## Crystals that contain germanium: calculated elastic constant C11, volume per atom, maximum zone-centre phonon frequency without LO shift and minimum optical phonon frequency

Using SevenNet-0 within SevenNet 0.13.0, we calculated the elastic constant C11, volume per atom, maximum zone-centre phonon frequency without LO shift and minimum optical phonon frequency of 16 crystals that contain germanium. The results are collected in the table.

```
crystal             C11 (GPa)  volume per atom (Å³)  max. phonon at Γ, no LO shift (cm⁻¹)  min. optical phonon at Γ (cm⁻¹)
Ge5SnN8 (F-43m)           269                  10.9                                   822                           134.42
Ni4Si3Ge (R3)             217                  11.8                                   344                            93.53
ZnGeN2 (R3m)              260                  11.9                                   741                           128.17
ZrGeO4 (I-4m2)            247                  13.0                                   685                           126.18
Si3GeSnC3 (R3m)           216                  14.1                                   850                            66.70
ZrHfGe2O6 (R3m)           187                  14.6                                   739                            71.49
NiPd2IrGe2 (P-4m2)        163                  14.9                                   232                            41.22
Si4Ge2SnC3 (R3m)          170                  15.4                                   796                            49.79
ThCo2Ge2 (P4/nmm)         177                  16.7                                   226                            52.51
Zr4AlGeC2 (P-6m2)         173                  17.3                                   487                            52.17
Cd2Ge2N3Cl3 (R3)          159                  17.4                                   709                            46.49
GePb4C3 (P-43m)            86                  22.5                                   385                            39.27
ZrSi4Ge5 (I-4m2)          104                  23.1                                   346                            13.63
Si5Ge2Pb (R3m)             89                  23.6                                   430                            30.35
La4InGe4Sn (P4/m)          70                  26.7                                   182                            34.19
SrCa6Ge (P4/mmm)           21                  37.1                                   169                            13.49
```

The minimum optical phonon frequency generally follows the elastic constant C11, being higher in crystals whose elastic constant C11 is higher. One departure from the trend concerns ZrSi4Ge5 and GePb4C3: the elastic constant C11 of ZrSi4Ge5 is higher (104 GPa versus 86 GPa), yet its minimum optical phonon frequency (13.63 cm⁻¹) is lower than that of GePb4C3 (39.27 cm⁻¹). The elastic constant C11 ranges from 21 GPa for SrCa6Ge to 269 GPa for Ge5SnN8. The mean elastic constant C11 is 229 GPa for the 3 crystals that contain nitrogen and 148 GPa for all others.